The table lists substitution energy and density of states near the Fermi level for 9 copper-doped crystals. All values were calculated with PBE in the unnamed plane-wave code.

```
crystal      crystal structure                      defect  substitution energy (eV)  DOS within 0.4 eV of the Fermi level (states/eV per atom)
GaNi                 CsCl type  Cu-doped, cell of 32 atoms                      0.70                                                        0.5
LiZnFe2As2                P4mm  Cu-doped, cell of 24 atoms                      1.14                                                        0.6
Pt                         fcc  Cu-doped, cell of 27 atoms                     -0.45                                                        1.5
NiPdPt2Si4                  Pm  Cu-doped, cell of 32 atoms                      1.14                                                        0.3
Ni8Si3Ge5                   Pm  Cu-doped, cell of 32 atoms                      0.98                                                        0.3
Mn3Ni3AsP2                 P-6  Cu-doped, cell of 27 atoms                      1.13                                                        0.7
LiAl                     Fd-3m  Cu-doped, cell of 32 atoms                      0.37                                                        0.2
Ti3NbSi2Ge2                 Pm  Cu-doped, cell of 32 atoms                      0.81                                                        0.6
Al3Ir                 P6_3/mmc  Cu-doped, cell of 48 atoms                     -0.41                                                        0.3
```

For the density of states near the Fermi level, Cu-doped LiAl marks the low end of the table and Cu-doped Pt the high end. The substitution energy and the density of states near the Fermi level show no clear relation in this table.